Defect formation energy, outward shift of the neighbours and maximum shift of a host atom for point defects in crystals that contain tin

The values in the table are not measured but calculated: defect formation energy, outward shift of the neighbours and maximum shift of a host atom for 12 point defects in crystals that contain tin, obtained with PET-MAD-S 1.6+D3(BJ) in UPET.

```
crystal,crystal structure,defect,defect formation energy (eV),mean outward shift of neighbours (Å),max. shift of a host atom (Å)
Sn2SeS3,P3m1,"Se vacancy, cell of 23 atoms",1.731,0.025,0.6
SiGe2Sn,I-42d,"Ge-on-Sn antisite, −3% biaxial strain in the (001) plane, cell of 32 atoms",-0.084,-0.116,0.1
Sn3Se2S4,–,"Se-on-Sn antisite (next to 5 S and 1 Se), sheet, cell of 27 atoms",2.536,-0.016,0.0
SiGeSnN4,Pm,"Si-on-Sn antisite (site 1 of 2), cell of 28 atoms",-4.252,-0.262,0.4
SnC,P6_3mc,"Sn-on-C antisite (site 1 of 3), cell of 48 atoms",4.397,0.364,0.6
SnS2,–,"Sn-on-S antisite, sheet, cell of 36 atoms",1.452,0.124,0.6
Hf2SnSe3S3,P3m1,"S vacancy (site 2 of 3), cell of 62 atoms",2.313,0.082,0.6
GeSn3Se8,P2/m,"Sn vacancy (site 3 of 3), cell of 23 atoms",3.408,0.215,1.0
HfSn3SeS7,P3m1,"S vacancy (site 3 of 7), cell of 35 atoms",1.923,0.077,0.6
SnSeS,P3m1,"Se vacancy (site 1 of 4), cell of 35 atoms",1.569,0.072,0.6
SnO2,P4_2/mnm,"O vacancy, cell of 23 atoms",2.417,-0.114,0.1
ZnSnSe2,R3m,"Sn-on-Se antisite (next to 3 Sn), cell of 28 atoms",1.913,-0.160,0.2
```

In this set, no crystal has an outward shift of the neighbours above that of the Sn-on-C antisite in SnC (0.364 Å), and none has one below that of the Si-on-Sn antisite in SiGeSnN4 (−0.262 Å). On the whole, a larger maximum shift of a host atom goes with a larger outward shift of the neighbours in this table. A case that runs against it is the Si-on-Sn antisite in SiGeSnN4, whose maximum shift of a host atom of 0.4 Å exceeds the 0.0 Å of the Se-on-Sn antisite in Sn3Se2S4, while its outward shift of the neighbours of −0.262 Å is smaller than the value for the Se-on-Sn antisite in Sn3Se2S4, −0.016 Å.